# Calculated outward shift of the neighbours, gap between filled and empty levels and defect formation energy for point defects in crystals that contain silicon

The outward shift of the neighbours, gap between filled and empty levels and defect formation energy shown here were obtained from PBE calculations in VASP for 15 point defects in crystals that contain silicon.

| crystal | crystal structure | defect | mean outward shift of neighbours (Å) | gap between filled and empty levels (eV) | defect formation energy (eV) |
|---|---|---|---|---|---|
| Si3GeO8 | Immm | Si vacancy (site 1 of 2), cell of 35 atoms | 0.13 | 0.000 | 13.3 |
| Si2GeN4 | Cc | Si vacancy (site 1 of 2), cell of 27 atoms | 0.19 | 0.000 | 9.7 |
| Si2SnC3 | P3m1 | Si vacancy (site 2 of 2), cell of 23 atoms | 0.32 | 0.314 | 6.2 |
| SiGeO4 | P2_1/c | O vacancy (next to 1 Ge and 2 Si), cell of 35 atoms | −0.02 | 2.517 | 4.9 |
| Si4SnC5 | I-4m2 | C vacancy (site 1 of 3), cell of 49 atoms | 0.00 | 0.000 | 4.5 |
| ZnSiO3 | Imm2 | O vacancy (site 2 of 4), cell of 29 atoms | −0.08 | 1.787 | 4.1 |
| Si5PbC6 | P3m1 | C vacancy (site 4 of 6), cell of 35 atoms | 0.00 | 0.000 | 3.8 |
| Si | diamond | Si vacancy, cell of 31 atoms | −0.09 | 0.000 | 3.8 |
| SiGe2SnO8 | Cmm2 | O vacancy (next to 1 Ge, 1 O, 1 Si and 1 Sn), cell of 23 atoms | −0.21 | 1.899 | 3.5 |
| SiC | I-4m2 | C vacancy, −1.2% biaxial strain in the (001) plane, cell of 31 atoms | −0.06 | 0.097 | 3.5 |
| SiGe5N8 | Pm | N vacancy (site 5 of 8), cell of 27 atoms | −0.11 | 0.000 | 2.3 |
| Si5GeN8 | I-4 | Ge-on-Si antisite (site 1 of 2), cell of 28 atoms | 0.09 | 3.394 | 2.3 |
| Si7Sn | Pm | Si vacancy (site 5 of 14), cell of 31 atoms | −0.49 | 0.000 | 2.0 |
| Si4Ge3Sn | R3m | Si-on-Ge antisite (site 2 of 3), cell of 32 atoms | −0.04 | 0.130 | 0.1 |
| Si3Sn2C5 | Cm | Si-on-Sn antisite (site 1 of 2), cell of 30 atoms | −0.21 | 1.214 | −2.1 |

No clear relation between gap between filled and empty levels and defect formation energy could be seen in this table. The defects had no charge, and the energies assumed that atoms were exchanged with the pure elements.